Formation energy and volume per atom for a set of crystals that contain cadmium

For 16 crystals that contain cadmium, the formation energy and volume per atom were calculated in SevenNet at the SevenNet-l3i5+D3(BJ) level and are listed below.

```
crystal               formation energy (eV/atom)  volume per atom (Å³)
Cd2AsI (R3m)                              -0.292                  32.6
ZnCdSe2 (P-4m2)                           -0.602                  25.6
Zn3Cd2S5 (R3m)                            -0.770                  21.7
Mg6Zn4CdHgO12 (P1)                        -1.920                  12.8
Na4Li2CdBr8 (I4/mmm)                      -1.619                  25.4
CdGeCl6 (R3)                              -1.021                  25.1
MgCdS2 (I-42d)                            -1.086                  23.6
MgCd3O4 (Pm)                              -1.416                  15.4
Zn4CdTe5 (R3m)                            -0.386                  29.5
Cd2AsBr (R3m)                             -0.335                  30.6
Cd2AsCl (R3m)                             -0.366                  29.1
ZnCdTeSe (R3m)                            -0.488                  28.4
CdHg3Te4 (P-43m)                          -0.170                  35.1
CsCdBr3 (P6_3/mmc)                        -1.485                  34.6
MgCd3Te2Se2 (P3m1)                        -0.560                  31.2
ZnCdC2O6 (R-3)                            -1.425                  10.6
```

At the top of the formation energy range sits CdHg3Te4 with -0.170 eV/atom. At the bottom is Mg6Zn4CdHgO12 with -1.920 eV/atom. Crystals with a larger volume per atom mostly have a higher formation energy as well, though not in every case.

Against the tendency, CsCdBr3 shows a larger volume per atom than ZnCdSe2 (34.6 Å³ vs. 25.6 Å³), while its formation energy is lower (-1.485 eV/atom vs. -0.602 eV/atom). Similar volume per atom does not guarantee similar formation energy: CdHg3Te4 (35.1 Å³, -0.170 eV/atom) and CsCdBr3 (34.6 Å³, -1.485 eV/atom) are a case in point. Formation energy increases at every step of the series Cd2AsCl -0.366 eV/atom, Cd2AsBr -0.335 eV/atom, Cd2AsI -0.292 eV/atom, where a single element moves down its group. Averaged over the 3 crystals that contain oxygen, the formation energy is -1.587 eV/atom, against -0.706 eV/atom for the rest.